### Surface energy and mean nearest-neighbour distance for a set of films with (001) faces

The following 10 films with (001) faces are listed with their surface energy and mean nearest-neighbour distance, as calculated with SevenNet-l3i5 in the program SevenNet.

| crystal | crystal structure | film | surface energy (J/m²) | mean nearest-neighbour distance (Å) |
|---|---|---|---|---|
| NiAsSe(001) | P2_13 | 11.8 Å | 0.394 | 2.3826 |
| YNbO4(001) | P2/c | 7.9 Å | 0.783 | 1.9644 |
| ZrTa2C3(001) | Immm | 4.8 Å | 3.270 | 2.2188 |
| MgTa2O6(001) | P4_2/mnm | 9.2 Å | 1.835 | 1.8960 |
| AlGaO3(001) | C2/m | 16.7 Å | 1.134 | 1.8089 |
| PdF2(001) | rutile | 6.9 Å | 0.470 | 2.0560 |
| Ga2O3(001) | C2/m | 11.3 Å | 0.975 | 1.8679 |
| Ti2Si3Ge(001) | P2/c | 6.4 Å | 1.586 | 2.5862 |
| Ta2NbV2C5(001) | Immm | 15.3 Å | 2.828 | 2.1381 |
| Ni3Pd2(001) | C2/m | 16.4 Å | 2.029 | 2.5016 |

Knowing the surface energy of a crystal in this table says little about its mean nearest-neighbour distance. Of the crystals in the table, Ti2Si3Ge(001) has the largest mean nearest-neighbour distance at 2.5862 Å, and AlGaO3(001) has the smallest, at 1.8089 Å.